Results for crystals that contain chlorine: band gap and effective electron mass

For 8 crystals that contain chlorine, the band gap and effective electron mass were calculated with PBE, using CP2K 2026.2. The results are collected in the following table.

```
crystal     structure  band gap (eV)  electron mass (mₑ)
Na5I2Cl3         C2/m            3.4                0.35
Li4BrCl3        Pm-3m            5.7                0.43
Ca2ClF3           R3m            5.8                0.55
PtPbCl6          R-3m            1.4                0.67
Na2InBr2Cl       P3m1            2.9                0.82
Lu4PClO4         C2/m            0.6                0.34
LaYCl6            P-6            4.2                1.38
Cs2BrCl          P4mm            4.3                0.34
```

Between the effective electron mass and the band gap, no clear relation could be made out for these crystals.